Computed band gap and surface energy of films that contain gallium

The table lists band gap and surface energy for 19 films that contain gallium. All values were calculated with PBEsol in Quantum ESPRESSO 7.5.

| crystal | crystal structure | film | band gap (eV) | surface energy (J/m²) |
|---|---|---|---|---|
| GaInAsN(11-20) | P3m1 | 7.2 Å | 0.294 | −0.074 |
| GaIn2Sb2N(100) | I-4m2 | 4.1 Å | 0.000 | 0.373 |
| GaInSb2(010) | Cm | 11.4 Å | 0.000 | 0.409 |
| Ga2In2As3P(010) | Cm | 4.1 Å | 1.616 | 0.477 |
| GaSb(11-20) | wurtzite | 6.5 Å | 0.460 | 0.509 |
| Ga2In3Sb2As3(11-20) | R3m | 6.5 Å | 0.205 | 0.514 |
| Al3Ga2Sb4As(11-20) | R3m | 6.4 Å | 0.000 | 0.630 |
| Al2Ga2InAs5(11-20) | R3m | 6.1 Å | 0.229 | 0.721 |
| Ga2AsP(100) | P-4m2 | 17.7 Å | 0.805 | 0.776 |
| Al2Ga3As2P3(100) | Imm2 | 7.8 Å | 1.051 | 0.829 |
| Al3Ga2P5(010) | Cm | 5.8 Å | 0.388 | 1.011 |
| Al2GaAsP2(010) | Imm2 | 17.6 Å | 0.865 | 1.025 |
| Ga2Cu(001) | P4/mmm | 5.8 Å | 0.000 | 1.030 |
| GaCuO2(11-20) | P6_3/mmc | 7.4 Å | 0.689 | 1.097 |
| Ga2CO(11-20) | P3m1 | 6.6 Å | 0.000 | 1.204 |
| GaInN2(11-20) | P3m1 | 6.7 Å | 0.926 | 1.386 |
| GaN(11-20) | R-3m | 6.3 Å | 0.615 | 1.636 |
| AlGaO3(11-20) | R-3 | 4.9 Å | 2.151 | 1.722 |
| Ga5W2(100) | P4/mbm | 13.6 Å | 0.000 | 1.725 |

No clear link between the surface energy and the band gap appears in these data. At 1.725 J/m², Ga5W2(100) has the highest surface energy in the table. At the other end stands GaInAsN(11-20), with −0.074 J/m².